Gap between filled and empty levels and maximum atomic spin moment across manganese-doped crystals

We run PBE calculations in VASP on 11 manganese-doped crystals and collect their gap between filled and empty levels and maximum atomic spin moment in the table below.

| crystal | crystal structure | defect | gap between filled and empty levels (eV) | max. spin moment of an atom (μB) |
|---|---|---|---|---|
| NaCoO2 | P6_3/mmc | Mn-doped, cell of 32 atoms | 0.00 | 2.31 |
| ZnCdTe2 | P3m1 | Mn-doped, cell of 36 atoms | 0.62 | 4.22 |
| Ru4Si3Ge | R3 | Mn-doped, cell of 32 atoms | 0.00 | 1.11 |
| CdS | wurtzite | Mn-doped, cell of 36 atoms | 0.85 | 4.24 |
| ScSbO4 | Cmmm | Mn-doped, cell of 24 atoms | 0.00 | 3.57 |
| NbFeO4 | I-4m2 | Mn-doped, cell of 48 atoms | 0.12 | 3.81 |
| GaAlN2 | P3m1 | Mn-doped, cell of 32 atoms | 0.00 | 3.50 |
| TiVO3 | R-3 | Mn-doped, cell of 40 atoms | 0.25 | 4.12 |
| ZnSb2O4 | P4_2/mbc | Mn-doped, cell of 28 atoms | 0.54 | 4.41 |
| MgZnO2 | R3m | Mn-doped, cell of 28 atoms | 0.33 | 4.32 |
| Si | diamond | Mn-doped, cell of 54 atoms | 0.00 | 3.06 |

If we compare any two crystals, the one with the larger gap between filled and empty levels most often has the larger maximum atomic spin moment as well. One exception shows up with Mn-doped ZnCdTe2 and Mn-doped MgZnO2: Mn-doped ZnCdTe2 has the larger gap between filled and empty levels (0.62 eV against 0.33 eV), and still its maximum atomic spin moment is smaller, 4.22 μB against 4.32 μB. Among these crystals, 3 contain zinc. Their gap between filled and empty levels averages 0.50 eV, compared with 0.15 eV for the others.